## Computed values of volume per atom, formation energy, degree of spin polarisation near the Fermi level and net spin moment per atom for crystals of four elements

The table below lists the volume per atom, formation energy, degree of spin polarisation near the Fermi level and net spin moment per atom of 9 crystals of four elements. All values were calculated with optB86b-vdW using VASP.

| crystal | structure | volume per atom (Å³) | formation energy (eV/atom) | degree of spin polarisation (%) | net moment per atom (μB) |
|---|---|---|---|---|---|
| Mn3GaCo3Si | P4mm | 11.2 | −0.17 | 1 | 1.1 |
| Mn3GaCo3Ge | P4mm | 11.7 | −0.07 | 7 | 1.2 |
| Ba2AlRuO6 | Fm-3m | 12.3 | −2.54 | 43 | 0.3 |
| ZnCrFeNi | P4mm | 12.4 | 0.25 | 6 | 1.5 |
| Mn3GaCo3Sn | P4mm | 12.6 | 0.03 | 8 | 1.3 |
| CoNiPdPt | Pmmm | 13.0 | −0.01 | 71 | 0.8 |
| Mn3GaCo3Pb | P4mm | 13.3 | 0.19 | 54 | 1.6 |
| NbFeSe2S2 | P-6m2 | 18.8 | −0.75 | 14 | 0.2 |
| NbFeTe2Se2 | P-6m2 | 22.6 | −0.29 | 12 | 0.3 |

The values of the formation energy extend from −2.54 eV/atom, obtained for Ba2AlRuO6, up to 0.25 eV/atom, obtained for ZnCrFeNi. In general, a larger net spin moment per atom is accompanied by a higher formation energy, although the relation is not strict. The tendency does not hold for Mn3GaCo3Si and CoNiPdPt. Here Mn3GaCo3Si has the larger net spin moment per atom (1.1 μB, against 0.8 μB for CoNiPdPt), but its formation energy, −0.17 eV/atom, is lower than the −0.01 eV/atom found for CoNiPdPt. Of the crystals listed, 5 contain cobalt. Their mean formation energy is −0.01 eV/atom, against −0.83 eV/atom for the others. In the series Mn3GaCo3Si −0.17 eV/atom, Mn3GaCo3Ge −0.07 eV/atom, Mn3GaCo3Sn 0.03 eV/atom, Mn3GaCo3Pb 0.19 eV/atom, in which a single element is replaced by the next one down its group, the formation energy rises at each step.